The table gives calculated values for 9 films with (0001) faces. It shows the surface energy and mean nearest-neighbour distance. We used PET-OMAD-S in UPET 0.3.1 for all of them.

| crystal | crystal structure | film | surface energy (J/m²) | mean nearest-neighbour distance (Å) |
|---|---|---|---|---|
| Li3Ag(0001) | P6_3/mmc | 9.3 Å | 0.60 | 2.7289 |
| GeO2(0001) | P3_121 | 7.7 Å | 0.86 | 1.7578 |
| Ga3Pt2(0001) | P-3m1 | 5.3 Å | 1.02 | 2.5864 |
| Sc(0001) | hcp | 5.1 Å | 1.09 | 3.0149 |
| MgTiO3(0001) | R-3 | 18.5 Å | 1.11 | 1.8921 |
| ScZn3(0001) | P6_3/mmc | 6.5 Å | 1.28 | 2.6869 |
| Pt2Si3(0001) | P6_3/mmc | 6.0 Å | 1.30 | 2.4028 |
| Cu(0001) | P6_3/mmc | 10.4 Å | 1.63 | 2.5119 |
| NbGe2(0001) | P6_222 | 9.1 Å | 1.68 | 2.6205 |

Looking at the surface energy and the mean nearest-neighbour distance together, we find no clear relation between them. The largest mean nearest-neighbour distance belongs to Sc(0001), with 3.0149 Å. The smallest mean nearest-neighbour distance belongs to GeO2(0001), with 1.7578 Å.